Using UPET 0.3.1 at the PET-OMat-S level, I obtained the density and volume per atom for 12 crystals of space group Pm, as tabulated below. Unlike the other columns, the mean atomic mass requires no calculation and is derived from the formula alone.

| crystal | density (g/cm³) | volume per atom (Å³) | mean atomic mass (u) |
|---|---|---|---|
| Zr3VB4 | 6.115 | 12.49 | 45.98 |
| BaCaTi2O6 | 4.807 | 12.75 | 36.91 |
| ScZnAlSnN4 | 4.905 | 13.21 | 39.01 |
| TaNi3Si3Ge | 7.848 | 13.59 | 64.24 |
| CoPt3Si4 | 10.920 | 14.38 | 94.56 |
| Zr3Hf3C2N2 | 9.661 | 14.80 | 86.12 |
| FeMoSbP | 8.019 | 15.77 | 76.13 |
| Cu3Ag7Pd2Sn4 | 9.558 | 17.74 | 102.09 |
| Si6GeC | 2.939 | 17.88 | 31.64 |
| Al3Ga4InSbAs7 | 4.618 | 25.19 | 70.05 |
| Ga5In3As8 | 5.180 | 25.90 | 80.78 |
| Pb8TeSe3S4 | 7.660 | 29.13 | 134.40 |

Crystals with a higher density tend to have a higher mean atomic mass as well. Compare TaNi3Si3Ge and Ga5In3As8. The density of TaNi3Si3Ge is higher (7.848 g/cm³ against 5.180 g/cm³), but its mean atomic mass is lower (64.24 u against 80.78 u), contrary to the tendency. For Ga5In3As8, the volume per atom is 25.90 Å³, compared with 13.59 Å³ for TaNi3Si3Ge. As density is mean atomic mass over volume per atom, this larger volume explains why Ga5In3As8 is the less dense crystal even though its atoms are heavier. Likewise, the density of Zr3Hf3C2N2 (9.661 g/cm³) is higher than that of Pb8TeSe3S4 (7.660 g/cm³), while the mean atomic mass of Zr3Hf3C2N2 (86.12 u) is lower than that of Pb8TeSe3S4 (134.40 u). The atoms of Pb8TeSe3S4 occupy more room than those of Zr3Hf3C2N2 (29.13 Å³ against 14.80 Å³ per atom). Because density is the mean atomic mass divided by the volume per atom, this is why Pb8TeSe3S4 is less dense, in spite of its heavier atoms. Of all entries, CoPt3Si4 has the highest density (10.920 g/cm³) and Si6GeC the lowest (2.939 g/cm³).